The elastic constant C44, shear modulus, maximum zone-centre phonon frequency without LO shift and elastic constant C11 of crystals of space group R3m

The table below gives the elastic constant C44, shear modulus, maximum zone-centre phonon frequency without LO shift and elastic constant C11 of 20 crystals of space group R3m, calculated with PET-MAD-S 1.6 in UPET.

| crystal | C44 (GPa) | shear modulus (GPa) | max. phonon at Γ, no LO shift (cm⁻¹) | C11 (GPa) |
|---|---|---|---|---|
| NaAsTeSe | 11.7 | 13 | 219.8 | 61.83 |
| InAuSb2 | 7.7 | 8 | 165.9 | 62.30 |
| GaIn4Bi5 | 15.6 | 18 | 171.8 | 63.32 |
| HgZnTe2 | 16.1 | 18 | 172.6 | 67.35 |
| Mg3Pb5SeS7 | 44.3 | 33 | 316.5 | 92.85 |
| GaIn4As5 | 23.5 | 27 | 253.4 | 96.13 |
| AlGa4Sb3As2 | 29.9 | 33 | 361.2 | 101.70 |
| Ge9Sn | 29.7 | 32 | 281.2 | 102.60 |
| Zn5Cd2S7 | 21.1 | 26 | 353.7 | 103.71 |
| Al3In2AsP4 | 32.9 | 37 | 467.4 | 127.34 |
| Al7As6P | 35.6 | 41 | 440.6 | 131.97 |
| Ga5As2P2N | 44.9 | 46 | 600.9 | 141.68 |
| Al3Ga2As3N2 | 46.6 | 48 | 715.0 | 148.22 |
| Al5B2As5P2 | 47.9 | 52 | 623.3 | 151.37 |
| CoPtSeO | 53.8 | 64 | 623.1 | 213.86 |
| VGaC2 | 50.4 | 66 | 783.7 | 283.78 |
| B5As2P2N | 128.1 | 106 | 999.3 | 285.31 |
| TiNbC | 9.8 | 33 | 650.8 | 299.67 |
| ZrGe2N4 | 88.6 | 86 | 895.5 | 335.45 |
| AlGa4N5 | 98.7 | 115 | 786.1 | 382.04 |

There is a general tendency for a higher shear modulus to be accompanied by a higher elastic constant C44. TiNbC is an exception: its shear modulus is higher than that of Zn5Cd2S7 (33 GPa against 26 GPa), yet its elastic constant C44 is lower (9.8 GPa against 21.1 GPa). Of the crystals listed, 5 contain nitrogen. Their mean shear modulus is 80 GPa, compared with 33 GPa for the others.

Not all of the crystals considered here are necessarily obtainable in practice, as calculations of this kind cannot show that. Some are purely hypothetical.